Crystals of two elements: calculated Debye temperature and volume per atom

The table lists the Debye temperature and volume per atom of 12 crystals of two elements, calculated at the WC level with SIESTA.

```
crystal,structure,elastic Debye temperature (K),volume per atom (Å³)
AlSb,wurtzite,281.31,29.6
GeSn,zinc blende,253.70,29.2
BaS2,C2/c,205.49,28.6
NaGe2,CdI2 type,234.10,23.8
LaCu2,P6/mmm,232.29,19.9
MgAl3,Cmmm,479.43,17.7
Si7C,P-43m,676.32,17.4
Cu5Ag3,I4/mmm,316.45,13.6
MoSi2,I4/mmm,750.45,13.4
SnO2,rutile,484.63,12.6
GaN,rock salt,745.19,9.6
TiN,rock salt,943.09,9.4
```

The largest volume per atom in the table, 29.6 Å³, belongs to AlSb, and the smallest, 9.4 Å³, to TiN. A higher Debye temperature is, for the most part, accompanied by a smaller volume per atom. One departure from the trend concerns AlSb and LaCu2: the Debye temperature of AlSb is higher (281.31 K versus 232.29 K), yet its volume per atom (29.6 Å³) is larger than that of LaCu2 (19.9 Å³).